This table gives calculated minimum direct gap and lattice parameter a of 20 crystals with the rock-salt structure. The calculations were done with PBE in VASP.

| crystal | minimum direct gap (eV) | a (Å) |
|---|---|---|
| RbCl | 4.8 | 6.699 |
| YN | 0.6 | 4.904 |
| SrTe | 2.5 | 6.723 |
| CsBr | 4.3 | 7.394 |
| AlN | 5.4 | 4.069 |
| CsI | 3.9 | 7.861 |
| LiF | 8.9 | 4.059 |
| BaTe | 2.0 | 7.089 |
| TlCl | 2.6 | 6.526 |
| NaCl | 5.0 | 5.693 |
| CuCl | 1.8 | 5.137 |
| AgBr | 2.4 | 5.838 |
| SrSe | 2.8 | 6.301 |
| LiBr | 4.9 | 5.508 |
| MgS | 3.6 | 5.224 |
| MgTe | 2.1 | 5.973 |
| MgO | 4.5 | 4.247 |
| LiH | 3.0 | 3.998 |
| KBr | 4.3 | 6.709 |
| AgCl | 2.9 | 5.606 |

- Across these crystals, the minimum direct gap varies without a clear dependence on the lattice parameter a.
- Crystals that contain lithium, 3 in number, average 4.522 Å in lattice parameter a, compared with 6.000 Å for the rest.
- AlN and LiF nearly match in lattice parameter a (4.069 Å and 4.059 Å), whereas their minimum direct gaps stand clearly apart at 5.4 eV and 8.9 eV.
- No crystal in the table exceeds the lattice parameter a of CsI, 7.861 Å, and none falls below that of LiH, 3.998 Å.